# Crystals that contain oxygen and their calculated formation energy and Debye temperature

The values in the table come from PBEsol calculations in SIESTA 5.4.2 and give the formation energy and Debye temperature of 13 crystals that contain oxygen.

```
crystal                    formation energy (eV/atom)  elastic Debye temperature (K)
Ba2ZrPbO6 (Fm-3m)                              -2.685                          442.8
La3ZrO (Pm-3m)                                 -1.154                          254.9
SnPbSO2 (P4/mmm)                               -0.910                          354.1
SrCaO2 (P4/nmm)                                -3.045                          533.6
In2CO (P-6m2)                                  -0.094                          332.6
CdPdO2 (Pmna)                                  -0.813                          220.7
Sr2ZrTiO6 (P4/m)                               -3.446                          630.6
LaAlPbO4 (I4mm)                                -2.738                          419.5
SrWO3 (cubic perovskite)                       -2.567                          450.5
Ca6SiGeO2 (Fm-3m)                              -1.694                          507.4
MgO (zinc blende)                              -2.662                          561.8
CsRbSb2O6 (Fm-3m)                              -1.430                          517.9
SrHfO3 (cubic perovskite)                      -3.534                          518.8
```

On the whole, the formation energy falls as the Debye temperature rises, with some exceptions. CsRbSb2O6 and LaAlPbO4 go against this tendency: CsRbSb2O6 has the higher Debye temperature (517.9 K against 419.5 K), yet its formation energy is higher (-1.430 eV/atom against -2.738 eV/atom). The 4 crystals that contain strontium have a mean Debye temperature of 533.4 K, the others a mean of 401.3 K.